# Longitudinal speed of sound, elastic constant C11, Young's modulus and maximum zone-centre phonon frequency without LO shift in a set of crystals of two elements

Below are longitudinal speed of sound, elastic constant C11, Young's modulus and maximum zone-centre phonon frequency without LO shift for 14 crystals of two elements. They come from calculations with WC, carried out in SIESTA 5.4.2.

```json
[
  {"crystal": "VMn", "structure": "CsCl type", "longitudinal speed of sound (km/s)": 7.65, "C11 (GPa)": 541.21, "Young's modulus (GPa)": 338.79, "max. phonon at Γ, no LO shift (cm⁻¹)": 255.03},
  {"crystal": "BAs", "structure": "zinc blende", "longitudinal speed of sound (km/s)": 7.41, "C11 (GPa)": 250.57, "Young's modulus (GPa)": 268.83, "max. phonon at Γ, no LO shift (cm⁻¹)": 687.21},
  {"crystal": "NbP", "structure": "I4_1md", "longitudinal speed of sound (km/s)": 7.33, "C11 (GPa)": 343.06, "Young's modulus (GPa)": 285.02, "max. phonon at Γ, no LO shift (cm⁻¹)": 391.84},
  {"crystal": "HfO2", "structure": "P4_2/mnm", "longitudinal speed of sound (km/s)": 6.30, "C11 (GPa)": 286.61, "Young's modulus (GPa)": 277.13, "max. phonon at Γ, no LO shift (cm⁻¹)": 802.82},
  {"crystal": "Ni3Ru", "structure": "Cu3Au type", "longitudinal speed of sound (km/s)": 6.18, "C11 (GPa)": 337.09, "Young's modulus (GPa)": 271.63, "max. phonon at Γ, no LO shift (cm⁻¹)": 240.03},
  {"crystal": "Ti3Cu", "structure": "Pm-3n", "longitudinal speed of sound (km/s)": 6.07, "C11 (GPa)": 235.89, "Young's modulus (GPa)": 152.00, "max. phonon at Γ, no LO shift (cm⁻¹)": 304.41},
  {"crystal": "AlAs", "structure": "zinc blende", "longitudinal speed of sound (km/s)": 5.83, "C11 (GPa)": 106.19, "Young's modulus (GPa)": 99.65, "max. phonon at Γ, no LO shift (cm⁻¹)": 357.32},
  {"crystal": "InN", "structure": "zinc blende", "longitudinal speed of sound (km/s)": 5.31, "C11 (GPa)": 158.89, "Young's modulus (GPa)": 126.97, "max. phonon at Γ, no LO shift (cm⁻¹)": 445.12},
  {"crystal": "TiIn", "structure": "P4/mmm", "longitudinal speed of sound (km/s)": 5.08, "C11 (GPa)": 186.26, "Young's modulus (GPa)": 149.79, "max. phonon at Γ, no LO shift (cm⁻¹)": 238.88},
  {"crystal": "GaAs", "structure": "zinc blende", "longitudinal speed of sound (km/s)": 4.90, "C11 (GPa)": 107.40, "Young's modulus (GPa)": 104.21, "max. phonon at Γ, no LO shift (cm⁻¹)": 267.10},
  {"crystal": "InP", "structure": "zinc blende", "longitudinal speed of sound (km/s)": 4.81, "C11 (GPa)": 93.26, "Young's modulus (GPa)": 81.93, "max. phonon at Γ, no LO shift (cm⁻¹)": 300.11},
  {"crystal": "YAg", "structure": "CsCl type", "longitudinal speed of sound (km/s)": 4.18, "C11 (GPa)": 110.93, "Young's modulus (GPa)": 86.13, "max. phonon at Γ, no LO shift (cm⁻¹)": 131.80},
  {"crystal": "NiAu3", "structure": "Cu3Au type", "longitudinal speed of sound (km/s)": 3.72, "C11 (GPa)": 213.81, "Young's modulus (GPa)": 93.07, "max. phonon at Γ, no LO shift (cm⁻¹)": 200.36},
  {"crystal": "LuAg", "structure": "CsCl type", "longitudinal speed of sound (km/s)": 3.64, "C11 (GPa)": 128.25, "Young's modulus (GPa)": 101.86, "max. phonon at Γ, no LO shift (cm⁻¹)": 121.72}
]
```

Crystals with a higher longitudinal speed of sound tend to have a higher maximum zone-centre phonon frequency without LO shift as well, though not in every case. For VMn and InN the order is different: VMn has the higher longitudinal speed of sound (7.65 km/s versus 5.31 km/s), while its maximum zone-centre phonon frequency without LO shift (255.03 cm⁻¹) is lower than that of InN (445.12 cm⁻¹). BAs and NbP have nearly the same longitudinal speed of sound (7.41 km/s and 7.33 km/s), but their maximum zone-centre phonon frequencies without LO shift differ clearly, 687.21 cm⁻¹ against 391.84 cm⁻¹.